Substitution energy and density of states near the Fermi level for point defects in crystals that contain tungsten

For each of 9 point defects in crystals that contain tungsten, the table gives substitution energy and density of states near the Fermi level. These are r2SCAN results obtained with VASP 6.6.1.

| crystal | crystal structure | defect | substitution energy (eV) | DOS within 0.4 eV of the Fermi level (states/eV per atom) |
|---|---|---|---|---|
| WB3 | R-3m | Al-doped, cell of 32 atoms | 3.762 | 0.107 |
| W2MoSi6 | C2/m | Bi-doped, cell of 45 atoms | 4.392 | 0.117 |
| HfWO4 | Cmmm | In-doped, cell of 24 atoms | -2.158 | 0.459 |
| Ti3WC4 | R-3m | Zr-doped, cell of 32 atoms | 0.536 | 0.255 |
| W2B | I4/mcm | Mo-doped, cell of 24 atoms | -0.133 | 0.507 |
| TaWSi2C4 | P3m1 | B-doped, cell of 32 atoms | 1.284 | 0.327 |
| WB2 | P6_3/mmc | P-doped, cell of 48 atoms | 4.734 | 0.278 |
| Ni4W | I4/m | Pt-doped, cell of 30 atoms | -0.298 | 0.954 |
| WSi2 | I4/mmm | Rh-doped, cell of 48 atoms | 2.295 | 0.250 |

The density of states near the Fermi level of Pt-doped Ni4W, 0.954 states/eV per atom, is the highest in the table. That of Al-doped WB3, 0.107 states/eV per atom, is the lowest. Density of states near the Fermi level and substitution energy tend to move in opposite directions: where density of states near the Fermi level is higher, substitution energy is mostly lower. Compare P-doped WB2 and Al-doped WB3: density of states near the Fermi level 0.278 states/eV per atom against 0.107 states/eV per atom, substitution energy 4.734 eV against 3.762 eV. Here the higher density of states near the Fermi level comes with a substitution energy that is higher. The defects are neutral. Energies refer to atoms exchanged with the pure elements.